For 13 crystals of space group I4/mmm that contain oxygen, the table gives the densities as calculated with PBE in the unnamed plane-wave code. The mean atomic mass is not computed but derived from the chemical formula.

| crystal | mean atomic mass (u) | density (g/cm³) |
|---|---|---|
| Tl2CuPb2O6 | 89 | 9.5 |
| CrTl2Pb2O6 | 88 | 9.5 |
| Tl2Cd2CuO6 | 72 | 8.5 |
| Ba2Tl2CuO6 | 77 | 7.7 |
| Nd2ZnO4 | 60 | 7.4 |
| Ba4Hf2TiNbO12 | 62 | 7.2 |
| Ba4Zr2SnPbO12 | 62 | 6.8 |
| Sr3Hf2O7 | 61 | 6.7 |
| Ba4ZrTiSn2O12 | 56 | 6.5 |
| HfTi3O8 | 38 | 6.3 |
| Li2Nb2ZnO7 | 31 | 4.4 |
| Ca4P2O | 34 | 2.6 |
| NaLiO | 15 | 1.7 |

The 4 crystals that contain thallium have a mean density of 8.8 g/cm³, the others one of 5.5 g/cm³. As a tendency, a higher density is found together with a higher mean atomic mass. Ba4Zr2SnPbO12 runs against this tendency: its mean atomic mass is higher than that of Nd2ZnO4 (62 u vs. 60 u), but its density is lower (6.8 g/cm³ vs. 7.4 g/cm³). The lower density of Ba4Zr2SnPbO12 relative to Nd2ZnO4, despite heavier atoms, follows from its larger volume per atom: 15.237 Å³ for Ba4Zr2SnPbO12 and 13.441 Å³ for Nd2ZnO4.